**Data set: surface energy and density of states near the Fermi level of films with (001) faces**

This data set contains 12 films with (001) faces. For each, CP2K with PBE provides the calculated surface energy and density of states near the Fermi level.

| crystal | crystal structure | film | surface energy (J/m²) | DOS within 0.2 eV of the Fermi level (states/eV per atom) |
|---|---|---|---|---|
| GaHg(001) | P2_13 | 5.7 Å | 0.2 | 0.38 |
| BaPtAs(001) | P2_13 | 10.2 Å | 0.6 | 0.44 |
| Zr(001) | fcc | 9.1 Å | 1.4 | 1.88 |
| NbC(001) | rock salt | 11.2 Å | 1.4 | 0.36 |
| Pd(001) | fcc | 13.8 Å | 1.5 | 2.26 |
| TaC(001) | rock salt | 6.7 Å | 1.6 | 0.32 |
| Hf5CN4(001) | I4/m | 4.6 Å | 1.7 | 0.48 |
| TiSi2(001) | Cmcm | 5.4 Å | 1.7 | 0.50 |
| Ti2C(001) | Fd-3m | 6.5 Å | 1.9 | 0.78 |
| Pt(001) | fcc | 6.0 Å | 2.0 | 1.94 |
| TiRuSi(001) | Pnma | 7.2 Å | 2.4 | 1.05 |
| FeB(001) | Pnma | 4.0 Å | 2.6 | 0.36 |

The density of states near the Fermi level varies without any clear dependence on the surface energy. GaHg(001) shows the lowest surface energy (0.2 J/m²), while FeB(001) shows the highest (2.6 J/m²).